### Calculated Young's modulus, Poisson's ratio, bulk modulus and volume per atom for crystals of four elements

For 20 crystals of four elements I calculated the Young's modulus, Poisson's ratio, bulk modulus and volume per atom with SevenNet-l3i5, using SevenNet 0.13.0, and collected the results in the table below.

```
crystal,structure,Young's modulus (GPa),Poisson's ratio,bulk modulus (GPa),volume per atom (Å³)
Pt2Ru2SiGe,R3m,140.97,0.3807,197.02,15.963
Ba2ZrRuO6,P4/mmm,212.09,0.2691,153.08,14.373
Mn3In4Ni8Re,Pm-3m,69.28,0.4190,142.50,13.924
Co2NiCuSn4,C2/m,56.24,0.4193,116.08,17.735
YScIn2N4,P2/m,206.54,0.3040,175.66,13.114
Li2SbAsO6,R3,84.55,0.3197,78.15,10.887
CsAlSiO4,P1,71.92,0.2477,47.50,16.944
TiMo2SiC4,P3m1,81.05,0.4283,188.52,12.393
AlGa2InS6,Cm,40.14,0.2386,25.59,22.380
Y3Sc2AlN6,P2/m,251.72,0.2522,169.29,12.747
Al3FeCo2Ni2,I4mm,153.21,0.3533,174.09,11.897
Ti2NbVGe8,C222,149.37,0.2839,115.19,15.923
Zr2TiN2O,I4/mmm,228.22,0.3470,248.62,11.482
Al3AsPN,P3m1,74.30,0.3471,80.99,17.938
MgZn3Si4N8,R-3m,214.84,0.3547,246.38,8.817
La2ScGaO6,C2/m,173.03,0.3146,155.56,12.844
Ga2InAs2N,P3m1,33.52,0.4116,63.19,21.077
Ba2TaGaO6,Fm-3m,202.87,0.2722,148.41,13.560
VSn3Se2S6,C2,42.90,0.2864,33.48,24.311
Ni2PtSi4Ge,P2/m,112.59,0.3668,140.87,14.630
```

In this set, VSn3Se2S6 has the largest volume per atom, 24.311 Å³, and MgZn3Si4N8 the smallest, 8.817 Å³. There is a general tendency for the Young's modulus to be lower when the volume per atom is larger, but it is a tendency, not a strict rule. Compare Ba2ZrRuO6 with Li2SbAsO6. Although Ba2ZrRuO6 has the larger volume per atom, 14.373 Å³ against 10.887 Å³, its Young's modulus of 212.09 GPa is higher than that of Li2SbAsO6, 84.55 GPa. Although Ba2ZrRuO6 and Ni2PtSi4Ge nearly match in volume per atom (14.373 Å³, 14.630 Å³), their Young's modulus values of 212.09 GPa and 112.59 GPa are clearly apart.